Calculated density of states near the Fermi level and distance to the site's neighbours of point defects in crystals that contain platinum

Each row of the table is one of 11 point defects in crystals that contain platinum. The columns give density of states near the Fermi level and distance to the site's neighbours, calculated with HSE06 and the unnamed program.

| crystal | crystal structure | defect | DOS within 0.4 eV of the Fermi level (states/eV per atom) | mean distance to neighbours (Å) |
|---|---|---|---|---|
| CoPtO2 | R-3m | 14.3% Ag | 0.05 | 2.0895 |
| Pt2Si | P-62m | 11.1% Ge | 0.14 | 2.5556 |
| Pt2Ge | P-62m | Ni-doped, cell of 27 atoms | 0.16 | 2.7672 |
| PtSi | Pnma | Re-doped, cell of 32 atoms | 0.19 | 2.6382 |
| Cu3Pt | Cu3Au type | Pd-doped, cell of 32 atoms | 0.27 | 2.6280 |
| In2Pt | antifluorite | Ga-doped, cell of 24 atoms | 0.37 | 2.6864 |
| MnPt3 | Cu3Au type | Sn-doped, cell of 32 atoms | 0.45 | 2.8054 |
| AlPt3 | Cu3Au type | Pb-doped, cell of 32 atoms | 0.47 | 2.8439 |
| V3Pt | Pm-3n | 16.7% Hf | 0.71 | 2.8527 |
| InPt7 | Fm-3m | Hg-doped, cell of 32 atoms | 0.80 | 2.8205 |
| PdPt2 | I4/mmm | Ga-doped, cell of 27 atoms | 1.00 | 2.7374 |

Look at the column for the distance to the site's neighbours. Its largest entry, 2.8527 Å, is that of V3Pt with 16.7% Hf. Its smallest entry, 2.0895 Å, is that of CoPtO2 with 14.3% Ag. Next we compare the density of states near the Fermi level with the distance to the site's neighbours. Crystals with a higher density of states near the Fermi level mostly have a larger distance to the site's neighbours as well. An exception to the trend: Ga-doped PdPt2 has a higher density of states near the Fermi level than Pb-doped AlPt3 (1.00 states/eV per atom against 0.47 states/eV per atom), but a smaller distance to the site's neighbours (2.7374 Å against 2.8439 Å). Next, compare Pd-doped Cu3Pt with Ni-doped Pt2Ge. This comparison also goes against the tendency. The density of states near the Fermi level is 0.27 states/eV per atom for Pd-doped Cu3Pt and 0.16 states/eV per atom for Ni-doped Pt2Ge, so the density of states near the Fermi level of Pd-doped Cu3Pt is higher. The distance to the site's neighbours is 2.6280 Å for Pd-doped Cu3Pt and 2.7672 Å for Ni-doped Pt2Ge. Thus the distance to the site's neighbours of Pd-doped Cu3Pt is smaller than that of Ni-doped Pt2Ge.